Calculated mean nearest-neighbour distance, density and formation energy of crystals of space group I-4m2

Calculations with PBEsol in VASP 6.6.1 provided the mean nearest-neighbour distance, density and formation energy of the 10 crystals of space group I-4m2 in the table. Whether each of these crystals can be made is not determined by these calculations, and some are known only on paper.

```
crystal,mean nearest-neighbour distance (Å),density (g/cm³),formation energy (eV/atom)
TaAl2Ir,2.7331,11.7,-0.440
Zn2BiSbN4,2.2566,8.8,0.477
NbVBi2O8,1.8809,6.4,-2.079
Zn3Cd2O5,2.0425,6.2,-1.278
YGa2N3,2.0212,5.6,-0.790
GaInSbAs,2.5860,5.6,-0.129
Ga3In2SbAs4,2.5418,5.5,-0.192
LaGdP2O8,1.6925,5.2,-3.106
Al4GaAs3N2,2.2151,4.2,-0.419
Si9C,2.2414,2.5,0.164
```

For most pairs of crystals in the table, the one with the larger mean nearest-neighbour distance also has the higher formation energy. TaAl2Ir and Si9C do not follow this trend. TaAl2Ir has the larger mean nearest-neighbour distance (2.7331 Å against 2.2414 Å), but its formation energy is lower (-0.440 eV/atom against 0.164 eV/atom). Among the listed crystals, the formation energy is highest for Zn2BiSbN4 (0.477 eV/atom) and lowest for LaGdP2O8 (-3.106 eV/atom).